Calculated bulk modulus, shear modulus, elastic constant C33 and mean nearest-neighbour distance of crystals of three elements

Each row of the table belongs to one of 15 crystals of three elements and gives bulk modulus, shear modulus, elastic constant C33 and mean nearest-neighbour distance, calculated with SevenNet-l3i5 in SevenNet.

| crystal | structure | bulk modulus (GPa) | shear modulus (GPa) | C33 (GPa) | mean nearest-neighbour distance (Å) |
|---|---|---|---|---|---|
| ZnHgSe2 | P3m1 | 47.2 | 15.80 | 89.67 | 2.5568 |
| GaInSe2 | P4/mmm | 46.8 | 20.68 | 87.64 | 2.8743 |
| Al2SbAs | P-4m2 | 58.4 | 22.73 | 87.22 | 2.5716 |
| Al4CuAg | P4/mmm | 84.8 | 26.72 | 94.24 | 2.5419 |
| NbSF2 | P4/mmm | 96.5 | 39.01 | 319.15 | 2.1507 |
| Ti2RuMo | P4/mmm | 189.1 | 49.14 | 279.63 | 2.6794 |
| ZrNbC | R3m | 149.9 | 52.15 | 218.76 | 2.2347 |
| YAsO4 | I4_1/amd | 123.7 | 52.24 | 296.20 | 1.8219 |
| Sc5AlN6 | P31m | 141.5 | 57.58 | 204.08 | 2.0554 |
| Hf3Si3N8 | R3 | 156.7 | 68.89 | 363.53 | 1.8152 |
| TiWGe | I4mm | 200.1 | 70.52 | 333.70 | 2.6677 |
| Mg3ZnO4 | R-3m | 146.9 | 81.63 | 283.29 | 2.1280 |
| TiMoN | I4_1md | 224.4 | 89.38 | 301.62 | 2.0722 |
| Si5SnC6 | P31m | 198.2 | 118.77 | 423.20 | 1.9114 |
| TiMo2C3 | P-6m2 | 331.3 | 124.21 | 697.69 | 2.1723 |

Crystals with a higher shear modulus mostly have a higher bulk modulus as well, though not without exceptions. Compare Sc5AlN6 with Ti2RuMo: Sc5AlN6 has the higher shear modulus, 57.58 GPa against 49.14 GPa, and still its bulk modulus (141.5 GPa) is lower than that of Ti2RuMo (189.1 GPa).

The same kind of exception occurs for Mg3ZnO4 against Hf3Si3N8. With 81.63 GPa, Mg3ZnO4 has the higher shear modulus of the two (68.89 GPa for Hf3Si3N8), while its bulk modulus of 146.9 GPa is lower than the 156.7 GPa of Hf3Si3N8. The 3 crystals that contain carbon have a mean shear modulus of 98.38 GPa, the others one of 49.53 GPa.